Calculated maximum shift of a host atom, outward shift of the neighbours and gap between filled and empty levels are given for 9 point defects in crystals that contain gallium, using PBEsol as implemented in VASP 6.6.1.

```
crystal     crystal structure                                                               defect  max. shift of a host atom (Å)  mean outward shift of neighbours (Å)  gap between filled and empty levels (eV)
Ga2In3AsP4                R3m                           Ga vacancy (next to 4 P), cell of 29 atoms                          0.591                                -0.173                                       0.0
Ga2InN3                 I-4m2  Ga vacancy, +2% biaxial strain in the (001) plane, cell of 29 atoms                          0.340                                 0.310                                       0.1
AlGaO3                    R32                                         Ga vacancy, cell of 39 atoms                          0.329                                 0.141                                       0.0
Ga2CdSnO6               P-3m1                                  Sn-on-Ga antisite, cell of 30 atoms                          0.197                                 0.119                                       0.0
GaIn2N3                  P3m1                            N vacancy (site 5 of 6), cell of 35 atoms                          0.135                                -0.090                                       0.0
GaInO3               P6_3/mmc                                  Ga-on-In antisite, cell of 30 atoms                          0.133                                -0.132                                       1.4
AlGaIn2O6               P-6m2                           O vacancy (next to 3 Ga), cell of 29 atoms                          0.104                                -0.102                                       1.6
AlGaIn2Sb4              P-4m2                                  Al-on-Ga antisite, cell of 32 atoms                          0.011                                 0.011                                       0.2
AlGaInAs3                  Pm                    Al-on-Ga antisite (site 1 of 2), cell of 24 atoms                          0.007                                 0.000                                       0.5
```

A larger gap between filled and empty levels mostly goes with a smaller maximum shift of a host atom, though not in every case. An exception is the Ga vacancy in Ga2InN3, whose gap between filled and empty levels of 0.1 eV exceeds that of the N vacancy in GaIn2N3 (0.0 eV), yet whose maximum shift of a host atom (0.340 Å) is larger than that of the N vacancy in GaIn2N3 (0.135 Å). Among the 4 crystals that contain oxygen, the mean gap between filled and empty levels is 0.8 eV. For all others it is 0.2 eV.